The volume per atom, formation energy and band gap of crystals of space group P31m

For 8 crystals of space group P31m, we calculated the volume per atom, formation energy and band gap with PBE+D3(BJ), using VASP 6.6.1, and gathered the results in the table. These calculations say nothing about whether each crystal can be made in practice. Some of them exist only on paper.

| crystal | volume per atom (Å³) | formation energy (eV/atom) | band gap (eV) |
|---|---|---|---|
| Ca6As3Br2Cl | 30.180 | -1.64 | 1.83 |
| La3Sc2GaTe9 | 36.907 | -1.00 | 0.59 |
| GeSn2Pb3P6 | 28.977 | 0.12 | 0.44 |
| Cd2BiPTe6 | 29.586 | -0.03 | 0.00 |
| Cd2AsPTe6 | 29.727 | -0.01 | 0.00 |
| Hf6Te5SeS6 | 24.559 | -1.27 | 0.00 |
| ZrHfBr3Cl3 | 28.591 | -1.71 | 0.00 |
| Zn6P3Br2Cl | 23.024 | -0.41 | 0.00 |

Of all the crystals here, La3Sc2GaTe9 has the largest volume per atom (36.907 Å³) and Zn6P3Br2Cl the smallest (23.024 Å³). There is a clear tendency here for a larger band gap to come with a larger volume per atom. GeSn2Pb3P6 and Cd2AsPTe6 go against this trend. GeSn2Pb3P6 has the larger band gap (0.44 eV against 0.00 eV), yet its volume per atom is smaller, at 28.977 Å³ against 29.727 Å³.